This exercise uses 9 films with (001) faces. Their density of states near the Fermi level and work function come from calculations with r2SCAN in the unnamed plane-wave code. Before these calculations, the structures had been relaxed with PBEsol.

```
crystal        crystal structure                     film  DOS within 0.2 eV of the Fermi level (states/eV per atom)  work function (eV)
Ni2RuSi6(001)               Immm                   17.4 Å                                                      0.291                5.13
CoNiSi2(001)                P2_1                    8.8 Å                                                      0.471                4.75
CoRh(001)                   C2/m                   11.8 Å                                                      0.993                4.66
Mn2PtIr(001)                C2/m                    4.3 Å                                                      0.844                4.63
Ga4Ru3(001)                 C2/m                    9.6 Å                                                      0.796                4.25
AuSn2Sb2(001)               C2/c                   13.0 Å                                                      0.363                4.20
Hf2Cu(001)                I4/mmm                    5.5 Å                                                      2.087                3.84
SrVPbO4(001)                   –  13 Å, Pb at the surface                                                      0.361                3.00
BaSrVO4(001)                   –  13 Å, Ba at the surface                                                      0.280                1.24
```

The density of states near the Fermi level and the work function show no clear relation in this table.